## Band gap and effective hole mass of crystals that contain boron

This page collects calculated band gap and effective hole mass for 15 crystals that contain boron. The calculations were carried out in GPAW 26.7.0 at the PBE level. The crystal structures had been relaxed with PBEsol before these calculations. The mean atomic mass is derived from the formula of each crystal rather than calculated.

```
crystal           band gap (eV)  mean atomic mass (u)  hole mass (mₑ)
InBN2 (P3m1)                0.8                    38            0.39
ScInB2N4 (P3m1)             1.3                    30            0.83
GaInB2N4 (P3m1)             0.6                    33            0.54
ScGaB2N4 (P-42m)            2.3                    24            1.24
BPSe4 (I-4)                 1.0                    60            0.39
Al3GaInBP6 (Cm)             0.5                    39            0.33
AlBSbP (P3m1)               0.7                    48            0.28
GaInB2N4 (I-4)              2.8                    33            1.11
Al2GaBN4 (P3m1)             3.5                    24            0.66
BP (wurtzite)               1.1                    21            0.36
BSbO4 (I4_1/amd)            1.7                    33            1.75
AlB2PN2 (P3m1)              0.7                    18            0.38
Al3InB2P6 (Cm)              0.5                    34            0.39
GaB2Sb2As (Imm2)            0.4                    68            0.17
Nb2B2SO7 (Cm)               1.1                    29            1.30
```

A tendency can be seen for the effective hole mass to be larger in crystals whose band gap is larger. An exception is found for BP and GaInB2N4 (P3m1): the band gap of BP is larger (1.1 eV against 0.6 eV), yet its effective hole mass is smaller (0.36 mₑ against 0.54 mₑ).

Measured band gaps are usually larger than those calculated with PBE.